## Calculated formation energies of crystals of space group Pm

Values of formation energies for 11 crystals of space group Pm are given below. They were calculated with GPAW at the PBEsol level. The atomic mass column is taken from the formula. It was not calculated.

\begin{tabular}{lrr}
\hline
crystal & mean atomic mass (u) & formation energy (eV/atom) \\
\hline
Ge5C3 & 49.9 & 0.566 \\
Si2GePb3N8 & 61.6 & 0.211 \\
Sr6Ca5La3 & 81.6 & 0.118 \\
FeNiP2Br2 & 56.0 & -0.276 \\
CoNiPd2Ge4 & 77.6 & -0.390 \\
Ni3PdSi2Sn2 & 72.0 & -0.434 \\
Ti3NbSi3Ge & 49.2 & -0.536 \\
Ti3PdSi4 & 45.3 & -0.641 \\
Mg2Cd2HgSe4S & 82.2 & -0.772 \\
VMnS2O2 & 33.7 & -1.241 \\
LaYScBiO6 & 57.8 & -2.827 \\
\hline
\end{tabular}

In this table the mean atomic mass and the formation energy show no clear relation. Averaged over the 4 crystals that contain germanium, the formation energy is −0.037 eV/atom. Over the remaining crystals it is −0.868 eV/atom. The formation energy ranges from −2.827 eV/atom for LaYScBiO6 to 0.566 eV/atom for Ge5C3.